The following table holds calculated values. It gives the band gap, elastic constant C11 and maximum zone-centre phonon frequency without LO shift for 8 crystals of space group R-3m. The calculations used PBE in Quantum ESPRESSO.

```
crystal,band gap (eV),C11 (GPa),"max. phonon at Γ, no LO shift (cm⁻¹)"
LiHF2,8.0,65,1765.75
NaScF4,6.2,115,465.74
ScAgF4,2.5,105,442.06
InBiN2,0.0,229,436.10
Sr2NF,1.5,119,413.00
SrPbCl4,4.1,51,172.73
CsNaCl2,4.6,22,153.71
ZrHf,0.0,160,116.41
```

The highest elastic constant C11 belongs to InBiN2. The lowest elastic constant C11 belongs to CsNaCl2. As a rule, a higher elastic constant C11 goes with a smaller band gap in this table. LiHF2 and CsNaCl2 go against this tendency. The elastic constant C11 of LiHF2 is higher, at 65 GPa against 22 GPa. Yet its band gap is larger, at 8.0 eV against 4.6 eV. Likewise, NaScF4 has a higher elastic constant C11 than SrPbCl4, with 115 GPa against 51 GPa. Despite this, the band gap of NaScF4 is larger than that of SrPbCl4, with 6.2 eV against 4.1 eV.